**Crystals of space group P6_3/mmc compared by mean nearest-neighbour distance and density of states near the Fermi level**

Calculations with HSE06, run in the unnamed plane-wave code, provide the mean nearest-neighbour distance and density of states near the Fermi level of the 10 crystals of space group P6_3/mmc in the table below.

```
crystal	mean nearest-neighbour distance (Å)	DOS within 0.2 eV of the Fermi level (states/eV per atom)
CdWN2	2.188	0.1
Co3Si	2.401	0.5
MoP	2.433	0.3
Hf2GaC	2.436	0.2
Sc2GaC	2.475	0.3
ZrNi2Sn	2.600	0.5
ZrInNi2	2.602	0.5
Hf2S	2.626	0.3
Rh	2.672	1.1
NbRu3	2.681	0.9
```

- Of all entries, NbRu3 has the largest mean nearest-neighbour distance, at 2.681 Å, and CdWN2 the smallest mean nearest-neighbour distance, at 2.188 Å.
- The density of states near the Fermi level and the mean nearest-neighbour distance tend to rise together: a higher density of states near the Fermi level usually comes with a larger mean nearest-neighbour distance.
- Compare Co3Si with Sc2GaC: the density of states near the Fermi level is 0.5 states/eV per atom for Co3Si and 0.3 states/eV per atom for Sc2GaC, while the mean nearest-neighbour distance is 2.401 Å and 2.475 Å. So the crystal with the higher density of states near the Fermi level here has the smaller mean nearest-neighbour distance.
- The comparison of ZrNi2Sn with Hf2S shows the same kind of departure. With 0.5 states/eV per atom against 0.3 states/eV per atom, ZrNi2Sn has the higher density of states near the Fermi level, but its mean nearest-neighbour distance of 2.600 Å is smaller than that of Hf2S, which is 2.626 Å.